# Table of maximum zone-centre phonon frequency without LO shift and minimum optical phonon frequency for crystals of space group I4/mmm

The table below lists the maximum zone-centre phonon frequency without LO shift and minimum optical phonon frequency of 13 crystals of space group I4/mmm, calculated with PET-MAD-S 1.6 in UPET.

| crystal | max. phonon at Γ, no LO shift (cm⁻¹) | min. optical phonon at Γ (cm⁻¹) |
|---|---|---|
| Ti2VC3 | 674.1 | 209.08 |
| Al3Mo | 395.7 | 195.44 |
| ZrAl3 | 332.0 | 120.21 |
| Sr2ZnN2 | 678.5 | 119.68 |
| MgZr3 | 244.7 | 83.42 |
| Nb8Au | 220.3 | 78.33 |
| In2TeS2 | 260.0 | 44.45 |
| ThGeTe | 186.8 | 27.70 |
| Ba3Zr2Te7 | 181.4 | -37.90 |
| Ba3NiO4 | 591.2 | -53.09 |
| K2CdCl2F2 | 427.9 | -57.67 |
| HfPb2Se4 | 234.7 | -81.99 |
| Ti2MoN3 | 572.2 | -151.65 |

Within this set, the minimum optical phonon frequency does not follow the maximum zone-centre phonon frequency without LO shift in any clear way. A phonon frequency reported as negative in the table is an imaginary frequency. We conclude that the structure cannot be stable in the form considered.